# Crystals of 5 elements: volume per atom and formation energy

The values of volume per atom and formation energy in the table come from SevenNet-l3i5 calculations in SevenNet on 9 crystals of 5 elements.

```
crystal                volume per atom (Å³)  formation energy (eV/atom)
Cr3FeCoMoB4 (Pm)                      9.294                      -0.423
SrLi2TaNbO7 (Cmcm)                   12.334                      -2.707
KBe2BO3F2 (R32)                      12.434                      -2.871
BaSrNbAlO6 (I4/mmm)                  12.946                      -2.854
SrCaHf2O4F4 (Pm)                     13.034                      -3.578
KNaHf4Bi2O12 (Pmm2)                  14.318                      -2.685
BaCaZrNbO6 (F-43m)                   14.373                      -2.903
Ce4Fe2IrRuSi4 (I-42m)                19.179                      -0.706
Sr2Bi2BrClO4 (Amm2)                  21.628                      -2.003
```

We find no clear link between the volume per atom and the formation energy in this set. The formation energy reaches its maximum for Cr3FeCoMoB4 (-0.423 eV/atom) and its minimum for SrCaHf2O4F4 (-3.578 eV/atom).

Whether all of these crystals can be made lies beyond what such calculations show, and some are known only on paper.